### Calculated effective electron mass and mean nearest-neighbour distance across crystals of space group Imm2

Calculations with PBEsol+D3(BJ) in SIESTA supplied the effective electron mass and mean nearest-neighbour distance shown here for 6 crystals of space group Imm2.

```
crystal       electron mass (mₑ)  mean nearest-neighbour distance (Å)
CsRbTl2BrCl5               0.206                                 2.84
AlIn2As2P                  0.060                                 2.50
Al7Sb4P3                   0.278                                 2.50
BaSrPb2O6                  0.424                                 2.25
CaSi6N8                    1.323                                 1.77
P3N5                       0.845                                 1.68
```

In general, a larger effective electron mass goes with a smaller mean nearest-neighbour distance in this table. For CsRbTl2BrCl5 (effective electron mass 0.206 mₑ, mean nearest-neighbour distance 2.84 Å) and AlIn2As2P (effective electron mass 0.060 mₑ, mean nearest-neighbour distance 2.50 Å), the tendency fails: the larger effective electron mass belongs to CsRbTl2BrCl5, yet its mean nearest-neighbour distance is larger. Among all entries, CaSi6N8 shows the largest effective electron mass (1.323 mₑ) and AlIn2As2P the smallest (0.060 mₑ).